# Table of elastic constant C44, Debye temperature and density of states near the Fermi level for crystals of two elements

Below are calculated values of the elastic constant C44, Debye temperature and density of states near the Fermi level for 12 crystals of two elements. The method is PBEsol, and the program is the unnamed code.

```
crystal    structure  C44 (GPa)  elastic Debye temperature (K)  DOS within 0.2 eV of the Fermi level (states/eV per atom)
W3Si4         I4/mmm     223.08                          557.0                                                       0.17
Ni8W          I4/mmm     148.71                          459.3                                                       1.22
LiNi8         I4/mmm     132.77                          503.4                                                       1.54
GaPt3     Cu3Au type     112.36                          308.1                                                       0.62
AlPd8         I4/mmm      88.56                          309.6                                                       1.07
ThRh2    cubic Laves      79.87                          262.6                                                       0.92
TaPt3     Cu3Au type      79.70                          268.0                                                       1.26
V3Cu2         I4/mmm      68.10                          450.2                                                       0.73
ZrMn2    cubic Laves      46.31                          344.1                                                       1.09
LiAu8         I4/mmm      37.58                          165.3                                                       0.27
TaNb7         I4/mmm      23.94                          245.3                                                       1.48
YSe        rock salt      14.12                          280.1                                                       0.49
```

The Debye temperature ranges from 165.3 K for LiAu8 to 557.0 K for W3Si4. The elastic constant C44 and the Debye temperature tend to rise together. Where the elastic constant C44 is higher, the Debye temperature is mostly higher too.

Compare GaPt3 with V3Cu2. The elastic constant C44 is higher for GaPt3 (112.36 GPa) than for V3Cu2 (68.10 GPa). Still, the Debye temperature of GaPt3 is lower, at 308.1 K against 450.2 K. The same holds for ThRh2 and ZrMn2. The elastic constant C44 of ThRh2 is 79.87 GPa, and that of ZrMn2 is 46.31 GPa. So ThRh2 has the higher elastic constant C44. But the Debye temperature of ThRh2 is lower, with 262.6 K against 344.1 K.